The longitudinal speed of sound, density and Poisson's ratio of 7 crystals of space group Ibam are given below. Each value is a calculated result. The calculations used PET-OMat-S in UPET 0.3.1.

```
crystal      longitudinal speed of sound (km/s)  density (g/cm³)  Poisson's ratio
Ta8Ni3Pt                                    4.5             15.6           0.3336
Sr2Au3PdGe4                                 3.3              8.9           0.3511
Lu2Ru3Si5                                   5.7              8.2           0.2842
Lu2Fe3Si5                                   6.2              7.6           0.2360
Li3FeN2                                     7.6              3.2           0.2142
K2NaAlAs2                                   3.8              2.7           0.2241
K2NaAlP2                                    4.8              2.0           0.2220
```

The density mostly grows with the Poisson's ratio. A few crystals may break this pattern. Compare Sr2Au3PdGe4 with Ta8Ni3Pt. The Poisson's ratio is higher for Sr2Au3PdGe4, at 0.3511 against 0.3336. The density of Sr2Au3PdGe4, 8.9 g/cm³, is nevertheless lower than that of Ta8Ni3Pt, 15.6 g/cm³. The density ranges from 2.0 g/cm³ to 15.6 g/cm³. The low end is K2NaAlP2. The high end is Ta8Ni3Pt.